# Values of gap between filled and empty levels and maximum atomic spin moment calculated for point defects in crystals that contain oxygen

The 8 point defects in crystals that contain oxygen in the table were treated with r2SCAN+D4 in VASP, and their gap between filled and empty levels and maximum atomic spin moment are given as calculated. The calculations rest on structures relaxed earlier with PBEsol.

| crystal | crystal structure | defect | gap between filled and empty levels (eV) | max. spin moment of an atom (μB) |
|---|---|---|---|---|
| LiAlO2 | R-3m | F interstitial, −0.75% biaxial strain in the (0001) plane, cell of 29 atoms | 2.06 | 0.5 |
| Mg3Zn4O7 | R3m | Zn vacancy (site 1 of 4), cell of 41 atoms | 0.00 | 0.4 |
| AlBiO3 | R3c | Al vacancy, cell of 39 atoms | 0.00 | 0.1 |
| MgZnO2 | P4/mmm | Cu-doped, −1.5% biaxial strain in the (001) plane, cell of 32 atoms | 0.66 | 0.6 |
| MgO | rock salt | As-doped, cell of 32 atoms | 0.00 | 0.3 |
| SiO2 | Ima2 | 4.17% N | 1.78 | 0.6 |
| CsCuO | Cmcm | 12.5% F | 0.46 | 0.2 |
| Mg4Zn3O7 | R-3m | 11.1% Au | 0.66 | 0.5 |

Crystals that contain magnesium, 4 in number, average 0.33 eV in gap between filled and empty levels, while the remainder average 1.07 eV. Crystals with a larger maximum atomic spin moment tend to have a larger gap between filled and empty levels as well. The trend does not hold for the Zn vacancy in Mg3Zn4O7 relative to CsCuO with 12.5% F. The maximum atomic spin moment is larger for the Zn vacancy in Mg3Zn4O7 (0.4 μB) than for CsCuO with 12.5% F (0.2 μB), while the gap between filled and empty levels is smaller for the Zn vacancy in Mg3Zn4O7 (0.00 eV) than for CsCuO with 12.5% F (0.46 eV). A further exception is Cu-doped MgZnO2, which has a larger maximum atomic spin moment than the F interstitial in LiAlO2 (0.6 μB against 0.5 μB) but a smaller gap between filled and empty levels (0.66 eV against 2.06 eV).